**Point defects in crystals that contain sulfur: computed distance to the site's neighbours and substitution energy**

We calculate the distance to the site's neighbours and substitution energy of 18 point defects in crystals that contain sulfur with PBE, using the unnamed code, and collect the results in the table below.

| crystal | crystal structure | defect | mean distance to neighbours (Å) | substitution energy (eV) |
|---|---|---|---|---|
| WS2 | – | In-doped, sheet, cell of 36 atoms | 2.610 | 4.98 |
| HfPtSe2S2 | Imm2 | Bi-doped, cell of 24 atoms | 2.812 | 3.77 |
| Ag2S | Cmcm | N-doped, cell of 24 atoms | 2.146 | 3.33 |
| ZnS | R3m | P-doped, cell of 40 atoms | 2.339 | 2.26 |
| La4Se3S | Pm-3m | I-doped, cell of 32 atoms | 3.273 | 1.96 |
| SiS2 | – | In-doped, sheet, cell of 24 atoms | 2.497 | 1.94 |
| Zn3Cd8HgSe10S2 | P1 | As-doped, cell of 24 atoms | 2.540 | 1.73 |
| MgZn2S3 | R3m | In-doped, cell of 48 atoms | 2.614 | 1.70 |
| PtSn2Se2S4 | – | Sb-doped, sheet, cell of 27 atoms | 2.757 | 1.26 |
| Pt4Se7S | – | Sb-doped, sheet, cell of 24 atoms | 2.744 | 0.96 |
| Hg2TeS | P-4m2 | As-doped, −0.5% biaxial strain in the (001) plane, cell of 32 atoms | 2.611 | 0.80 |
| TaNbW2S8 | – | I-doped, sheet, cell of 36 atoms | 2.840 | 0.62 |
| Cr4AlCuS8 | F-43m | Mn-doped, cell of 28 atoms | 2.368 | 0.57 |
| In2Ni3S2 | R-3m | Ga-doped, cell of 28 atoms | 2.644 | 0.18 |
| Co2NiS4 | I4_1/amd | Si-doped, cell of 28 atoms | 2.298 | -0.20 |
| Mo2TeSe2S | – | Ta-doped, sheet, cell of 36 atoms | 2.685 | -0.52 |
| TiSeS | – | Cl-doped, sheet, cell of 36 atoms | 2.590 | -0.86 |
| TaS2 | – | Sc-doped, sheet, cell of 36 atoms | 2.640 | -1.02 |

The substitution energy spans from -1.02 eV for Sc-doped TaS2 to 4.98 eV for In-doped WS2. In this table the distance to the site's neighbours and the substitution energy show no clear relation. In-doped WS2 and Ga-doped In2Ni3S2 have nearly the same distance to the site's neighbours (2.610 Å and 2.644 Å), but clearly different values of the substitution energy (4.98 eV and 0.18 eV). All defects carry no charge. Their energies assume that atoms are exchanged with the pure elements.